# Band gaps of crystals that contain potassium

We calculated band gaps for 10 crystals that contain potassium with WC, using GPAW 26.7.0, and put the results in the table below. The atomic positions and cells were relaxed with r2SCAN first. Just to be clear, the mean atomic mass comes from the formula, not from the calculations.

```
crystal   structure  mean atomic mass (u)  band gap (eV)
K2WBr6        Fm-3m                 82.38            0.0
K2SnI6        Fm-3m                106.48            0.0
K3Ag3As2       R-3m                 73.84            1.1
K2SnBr6       Fm-3m                 75.15            1.1
KGaTe2        I-42d                 91.01            1.3
K2InBO4       F-43m                 33.48            2.1
K2SnCl6       Fm-3m                 45.51            2.4
KScZr2O6       Amm2                 36.25            3.4
KYHf2O6        Amm2                 58.10            3.9
K2SnF6        Fm-3m                 34.54            5.6
```

In the series K2SnF6 5.6 eV, K2SnCl6 2.4 eV, K2SnBr6 1.1 eV, K2SnI6 0.0 eV, one element moves down its group, and band gap decreases every time. Band gap and mean atomic mass mostly pull in opposite directions in this table. It doesn't hold for KYHf2O6 compared with K2InBO4. Its band gap is larger (3.9 eV against 2.1 eV), yet its mean atomic mass, at 58.10 u, is higher than that of K2InBO4, at 33.48 u.